For 12 films that contain indium I calculated the surface energy, mean nearest-neighbour distance, ionisation energy and minimum direct gap with PBEsol, using VASP 6.6.1, and collected the results in the table below.

| crystal | crystal structure | film | surface energy (J/m²) | mean nearest-neighbour distance (Å) | ionisation energy (eV) | minimum direct gap (eV) |
|---|---|---|---|---|---|---|
| AgInTe2(110) | I-42d | 9.1 Å | 0.30 | 2.723 | 5.142 | 1.1 |
| AlInSbP(11-20) | R3m | 8.4 Å | 0.39 | 2.501 | 4.968 | 1.0 |
| AlIn2Sb3(100) | I-4m2 | 4.5 Å | 0.43 | 2.714 | 4.876 | 1.0 |
| In3SbAsP(010) | Cm | 8.7 Å | 0.51 | 2.595 | 4.900 | 1.0 |
| GaInAs2(11-20) | R3m | 8.3 Å | 0.55 | 2.488 | 4.965 | 1.0 |
| InCuO2(11-20) | P3m1 | 3.4 Å | 0.56 | 1.946 | 5.106 | 1.0 |
| AlIn2As3(100) | I-4m2 | 8.4 Å | 0.61 | 2.538 | 5.023 | 1.1 |
| Ga3InAs2P2(010) | Cm | 6.0 Å | 0.76 | 2.388 | 5.153 | 0.6 |
| YSc2InN4(100) | I4/mmm | 7.0 Å | 1.08 | 2.250 | 3.783 | 1.0 |
| Sc3AlInN5(110) | I4mm | 4.4 Å | 1.12 | 2.084 | 3.821 | 0.7 |
| Ga2InN3(110) | Cmc2_1 | 9.9 Å | 1.68 | 1.941 | 5.511 | 1.1 |
| AlIn2Cu3O6(100) | C2/m | 7.0 Å | 1.79 | 1.847 | 5.654 | 0.2 |

There is a general tendency for the mean nearest-neighbour distance to be smaller when the surface energy is higher, but it is a tendency, not a strict rule. For In3SbAsP(010) and AlInSbP(11-20), the surface energy is 0.51 J/m² and 0.39 J/m², and the mean nearest-neighbour distance is 2.595 Å and 2.501 Å. Here the crystal with the higher surface energy has the larger mean nearest-neighbour distance, against the tendency.